We calculated the minimum direct gap and volume per atom of 12 crystals that contain nitrogen. The method was MS2, and the program was GPAW. The mean atomic mass is derived from the formula of each crystal. It is not an output of the calculations.

| crystal | structure | minimum direct gap (eV) | mean atomic mass (u) | volume per atom (Å³) |
|---|---|---|---|---|
| BC2N | P222_1 | 2.71 | 12.2 | 5.8 |
| BN | NiAs type | 5.70 | 12.4 | 5.3 |
| BN | zinc blende | 9.83 | 12.4 | 5.8 |
| Al4CN2O | I-42m | 2.81 | 20.5 | 10.9 |
| AlN | rock salt | 6.19 | 20.5 | 8.3 |
| AlN | zinc blende | 4.51 | 20.5 | 10.5 |
| AlGaB2N4 | Amm2 | 3.57 | 21.8 | 8.3 |
| ScN | P6_3/mmc | 1.51 | 29.5 | 13.4 |
| ScGaN2 | P3m1 | 2.16 | 35.7 | 13.1 |
| Ge3N4 | Fd-3m | 2.42 | 39.1 | 10.0 |
| YN | rock salt | 0.81 | 51.5 | 14.5 |
| Hf3N4 | Fd-3m | 1.23 | 84.5 | 13.1 |

Crystals with a larger volume per atom tend to have a smaller minimum direct gap. The trend is not strict. The trend does not hold for AlN (zinc blende) and BC2N. AlN (zinc blende) has a larger volume per atom than BC2N (10.5 Å³ and 5.8 Å³). Its minimum direct gap of 4.51 eV is still larger than the 2.71 eV of BC2N.

Al4CN2O and Ge3N4 likewise depart from the tendency. Of the two, Al4CN2O has the larger volume per atom (10.9 Å³ against 10.0 Å³). Its minimum direct gap (2.81 eV) is still larger than that of Ge3N4 (2.42 eV). The volume per atom of YN is the largest in this set, at 14.5 Å³. At the other end, BN (NiAs type) has a volume per atom of 5.3 Å³.